**Crystals of space group Imm2: calculated transverse speed of sound and Young's modulus**

Here we present transverse speed of sound and Young's modulus for 14 crystals of space group Imm2, all calculated with MACE-MPA-0 in MACE.

| crystal | transverse speed of sound (km/s) | Young's modulus (GPa) |
|---|---|---|
| Hf2SeS3 | 1.992 | 60 |
| Mg2Zn2CdSe5 | 2.093 | 50 |
| BaSrCa2Sb2O | 2.254 | 57 |
| In2BAsP2 | 2.371 | 71 |
| CoCu3 | 2.465 | 144 |
| Al2GaSb2As | 2.469 | 69 |
| Mg7Se6S | 2.484 | 50 |
| MgZn4S3O2 | 2.838 | 86 |
| TaNbCS | 3.051 | 234 |
| Ta3As2P | 3.225 | 309 |
| Nb2V2CN3 | 3.885 | 285 |
| TiNbP2 | 4.261 | 253 |
| AlB4AsP4 | 4.336 | 158 |
| Ti3Nb2C2N3 | 4.996 | 400 |

At the two ends of the transverse speed of sound range sit Ti3Nb2C2N3, with 4.996 km/s, and Hf2SeS3, with 1.992 km/s. As a general tendency, the Young's modulus is higher in crystals whose transverse speed of sound is higher. The trend does not hold for Mg7Se6S and In2BAsP2. Although Mg7Se6S has the higher transverse speed of sound (2.484 km/s versus 2.371 km/s), its Young's modulus of 50 GPa is lower than the 71 GPa of In2BAsP2. For the 4 crystals that contain niobium, the transverse speed of sound averages 4.048 km/s. The other crystals average 2.653 km/s.